### Calculated band gap on the k-point mesh and maximum atomic spin moment of crystals of space group Pnma

The table below lists the band gap on the k-point mesh and maximum atomic spin moment I have calculated so far for 8 crystals of space group Pnma, using r2SCAN in VASP. The crystal structures used here had already been relaxed with PBE+U before I ran these calculations. Zero stands for any gap under 0.1 eV. The mean atomic mass in the table is not a calculated result. It follows directly from the formula of each crystal.

```
crystal   mean atomic mass (u)  gap on the k-point mesh (eV)  max. spin moment of an atom (μB)
LuNiO3                    56.3                           0.0                               1.0
RbCoSiO4                  33.8                           0.6                               3.0
MnAlFeO4                  28.8                           0.6                               4.4
FePtBO4                   46.5                           0.8                               4.1
CaFe2O4                   30.8                           1.1                               4.1
MnNiSiO4                  29.4                           1.9                               4.5
VCdAgO4                   47.9                           2.3                               0.0
KVPbO4                    51.6                           3.4                               0.0
```

On the whole, a lower mean atomic mass is mostly found in the crystals whose maximum atomic spin moment is larger. I note an exception in LuNiO3 compared with VCdAgO4: its maximum atomic spin moment is larger (1.0 μB versus 0.0 μB), while its mean atomic mass is higher (56.3 u versus 47.9 u). The mean maximum atomic spin moment differs between the two groups, at 4.2 μB for the 3 crystals that contain iron and 1.7 μB for all others.